### Minimum direct gap and effective electron mass across crystals that contain copper

Take 12 crystals that contain copper. Their minimum direct gap and effective electron mass were worked out with TASK in GPAW, and that is what the table shows. The starting point is a set of structures relaxed with HSE06, a different method from the one behind these results. The mean atomic mass isn't a result of the calculations. It follows directly from the formula.

| crystal | minimum direct gap (eV) | mean atomic mass (u) | electron mass (mₑ) |
|---|---|---|---|
| GaCuSe2 (I-42d) | 1.01 | 72.80 | 0.125 |
| CdCu2GeSe2S2 (C2) | 0.92 | 66.77 | 0.155 |
| GaInCu2S4 (I-42m) | 1.08 | 54.98 | 0.203 |
| Cu2HgSiTeSeS2 (Cm) | 0.86 | 78.31 | 0.255 |
| Cu3P (ReO3 type) | 0.92 | 55.40 | 0.269 |
| ZnCuAgSiS4 (I-4) | 2.31 | 49.14 | 0.284 |
| MgCu2GeSe2S2 (C2) | 1.36 | 55.76 | 0.284 |
| MgCuAgSiS4 (I-4) | 2.91 | 44.01 | 0.321 |
| CuScO2 (R-3m) | 2.95 | 35.12 | 0.729 |
| CaCu2GeSe2S2 (C2) | 1.95 | 57.73 | 0.820 |
| ScCuSe2 (R-3m) | 2.11 | 66.61 | 0.927 |
| Cu2GePbSe2S2 (C2) | 1.62 | 78.62 | 1.479 |

The effective electron mass and the minimum direct gap go the same way on the whole, in that the larger the one, the larger the other, as a rule rather than without fail. Compare Cu2GePbSe2S2 with MgCuAgSiS4. The effective electron mass is larger for Cu2GePbSe2S2 (1.479 mₑ against 0.321 mₑ), but the minimum direct gap of Cu2GePbSe2S2 is smaller (1.62 eV against 2.91 eV).

We see the same kind of exception again with Cu2HgSiTeSeS2 and GaCuSe2. Here Cu2HgSiTeSeS2 has the larger effective electron mass, 0.255 mₑ against 0.125 mₑ for GaCuSe2, so you might expect its minimum direct gap to follow, but the minimum direct gap of Cu2HgSiTeSeS2 is smaller, at 0.86 eV compared with 1.01 eV. Of all the crystals here, the minimum direct gap is largest for CuScO2 (2.95 eV) and smallest for Cu2HgSiTeSeS2 (0.86 eV).